### Worked example: the formation energies of crystals that contain nitrogen

Here we look at 14 crystals that contain nitrogen. Their formation energies, as listed below, are results of calculations with RPA@r2SCAN, performed in VASP 6.6.1. It should be mentioned that the crystal structures were taken from an earlier relaxation with r2SCAN+rVV10. Unlike the other columns, the mean atomic mass does not come from the calculations but from the formula of each crystal.

| crystal | structure | mean atomic mass (u) | formation energy (eV/atom) |
|---|---|---|---|
| InBN2 | P-6m2 | 38.4 | 1.23 |
| GaBN2 | Amm2 | 27.1 | -0.58 |
| Al2PN | Amm2 | 24.7 | -0.58 |
| GaB2N3 | Amm2 | 22.2 | -0.84 |
| B6P5N | P-62m | 19.5 | -0.09 |
| B4P3N | Imm2 | 18.8 | -0.17 |
| GaB5N6 | P-62m | 17.3 | -0.96 |
| B2PN | Amm2 | 16.7 | -0.25 |
| AlBN2 | P-6m2 | 16.5 | -0.46 |
| B3PN2 | Cmcm | 15.2 | -0.61 |
| B4PN3 | Imm2 | 14.5 | -0.69 |
| BN | zinc blende | 12.4 | -1.31 |
| BN | P-6m2 | 12.4 | -1.30 |
| BN | Fmm2 | 12.4 | -1.30 |

The formation energy ranges from -1.31 eV/atom for BN (zinc blende) to 1.23 eV/atom for InBN2. Broadly speaking, the mean atomic mass increases with the formation energy in this set, so that a higher formation energy generally means a higher mean atomic mass. Not every crystal fits this picture. For AlBN2 the formation energy is -0.46 eV/atom, which is higher than the -0.84 eV/atom of GaB2N3, but for GaB2N3 the mean atomic mass is 22.2 u, and that of AlBN2, 16.5 u, is lower.